Calculations with PBEsol in the unnamed plane-wave code gave gap between filled and empty levels and maximum shift of a host atom for 18 point defects in crystals that contain cadmium. The results are listed below.

```
crystal	crystal structure	defect	gap between filled and empty levels (eV)	max. shift of a host atom (Å)
MgCdTe2	R3m	Mg-on-Cd antisite, cell of 28 atoms	1.43	0.02
ZnCdTe2	P-4m2	Te vacancy, cell of 31 atoms	1.32	0.85
Zn2Cd2SeS3	R3m	S vacancy (next to 4 Cd), cell of 31 atoms	1.15	0.52
Mg3Cd3Te2S4	Pm	S vacancy (next to 3 Cd and 1 Mg), cell of 23 atoms	0.70	0.74
Zn2CdHg2Te5	Imm2	Te vacancy (next to 4 Zn), cell of 29 atoms	0.61	1.58
Zn3CdAs8	C222	Cd-on-Zn antisite (site 2 of 2), cell of 24 atoms	0.27	0.13
MgZn4Cd3O8	Cm	Cd interstitial, cell of 33 atoms	0.11	2.18
CaCdBi4O12	Pm	Bi vacancy (site 1 of 2), cell of 35 atoms	0.02	0.85
ZnCdHg2Te4	I-4	Cd-on-Zn antisite, cell of 32 atoms	0.02	0.15
Mg2Zn3CdO6	R3	Mg interstitial, cell of 25 atoms	0.00	2.11
ScInCdO4	R3m	Sc-on-Cd antisite, cell of 49 atoms	0.00	0.24
ZnAl3GaCdO8	R3m	Cd-on-Al antisite, cell of 28 atoms	0.00	0.27
Cd4HgTe4Se	Imm2	Cd vacancy (next to 1 Se and 3 Te), cell of 29 atoms	0.00	0.32
In2CdTe4	I-4	In-on-Cd antisite, cell of 35 atoms	0.00	0.04
MgZn2Cd2Te5	R3m	Zn vacancy (site 1 of 2), cell of 29 atoms	0.00	0.29
BeCdGe2As4	I-4	Li interstitial, cell of 33 atoms	0.00	0.15
MgCdI4	–	I vacancy (next to 1 Cd and 2 Mg), sheet, cell of 35 atoms	0.00	0.37
Zn3CdHg3Te7	R3m	Hg-on-Zn antisite (site 3 of 3), cell of 42 atoms	0.00	0.16
```

The maximum shift of a host atom is largest for the Cd interstitial in MgZn4Cd3O8 (2.18 Å) and smallest for the Mg-on-Cd antisite in MgCdTe2 (0.02 Å). Here the maximum shift of a host atom says little about the gap between filled and empty levels. No clear trend is seen. The crystals that contain oxygen number 5. Their maximum shift of a host atom is 1.13 Å on average, against 0.41 Å for the others.